### Crystals that contain scandium: Poisson's ratio, density, maximum zone-centre phonon frequency without LO shift and refractive index

The following 6 crystals that contain scandium were calculated with PBE+D3(BJ) in VASP, and the table gives their Poisson's ratio, density, maximum zone-centre phonon frequency without LO shift and refractive index.

```
crystal	structure	Poisson's ratio	density (g/cm³)	max. phonon at Γ, no LO shift (cm⁻¹)	long-wavelength refractive index
ScAgCl4	P2/m	0.35	3.3	314.1	1.9
ScGaO3	P3m1	0.26	4.6	709.4	2.1
ScAgBr4	P2/m	0.32	4.6	261.1	2.1
ScI3	P-31m	0.23	4.8	252.6	2.4
LuScBr2O2	P4mm	0.28	6.1	581.7	2.1
LuScI2O2	P4mm	0.24	6.6	547.1	2.3
```

In this table the Poisson's ratio is highest for ScAgCl4 and lowest for ScI3, with values of 0.35 and 0.23. In general, the Poisson's ratio is lower where the refractive index is higher. The relation is a tendency, not a rule.